Here are 18 crystals with the cubic perovskite structure, with their minimum optical phonon frequency and lattice parameter a as calculated with PET-MAD-S 1.6 using UPET.

```
crystal,min. optical phonon at Γ (cm⁻¹),a (Å)
CaLiF3,31,3.696
AuHgH3,-244,3.851
AgWO3,95,3.891
NaTaO3,-72,3.946
TaAgO3,-32,3.954
BaLiF3,143,3.982
KNbO3,-208,4.002
RbMgF3,157,4.056
NaMoC3,134,4.066
HfPbO3,-134,4.129
BaNaF3,33,4.202
BaSnN3,127,4.240
BaPbO3,75,4.297
RbCdF3,67,4.408
NaMoSe3,-140,4.987
TlHgCl3,-39,5.251
RbHgCl3,45,5.289
TlPbI3,-41,6.262
```

Knowing the minimum optical phonon frequency of a crystal here says little about its lattice parameter a. Split the table in two. The 3 crystals that contain lead average 4.896 Å in lattice parameter a, the remainder 4.255 Å. Looking at lattice parameter a alone, TlPbI3 leads with 6.262 Å, and CaLiF3 trails with 3.696 Å. Reading the table requires one convention: a negative phonon frequency represents an imaginary frequency. Such a frequency means this form of the structure is not stable.